### Overview of mean nearest-neighbour distance and minimum optical phonon frequency for crystals of space group P-3m1 that contain tin

The table below gives the mean nearest-neighbour distance and minimum optical phonon frequency of 12 crystals of space group P-3m1 that contain tin, all calculated with PBEsol in the unnamed plane-wave code.

| crystal | mean nearest-neighbour distance (Å) | min. optical phonon at Γ (cm⁻¹) |
|---|---|---|
| Y3Mg2Sn | 3.16 | 75.79 |
| SnPb2S3 | 2.91 | 45.75 |
| Ag2AuSn | 2.87 | 42.23 |
| PdPt2Sn6 | 2.78 | 41.60 |
| Si5Sn | 2.39 | 41.24 |
| CoCu2Au3Sn6 | 2.63 | 38.68 |
| Ge3Sn | 2.50 | 35.96 |
| Au2PdSn3 | 2.77 | 33.03 |
| Mg2SnO4 | 1.98 | -43.57 |
| Hf3SnPb2O9 | 2.19 | -144.25 |
| Zr3SnPb2O9 | 2.18 | -150.46 |
| Ti3SnPb2O9 | 2.11 | -168.97 |

Broadly, the larger the mean nearest-neighbour distance, the higher the minimum optical phonon frequency, though the rule is not strict. There are exceptions, such as Au2PdSn3 compared with Si5Sn. The mean nearest-neighbour distance is larger for Au2PdSn3, at 2.77 Å rather than 2.39 Å, and yet the minimum optical phonon frequency is lower, at 33.03 cm⁻¹ rather than 41.24 cm⁻¹. The mean nearest-neighbour distance is largest for Y3Mg2Sn, at 3.16 Å, and smallest for Mg2SnO4, at 1.98 Å. The negative entries in the phonon table are imaginary frequencies written as negative numbers. Wherever one appears, the structure isn't stable in this form.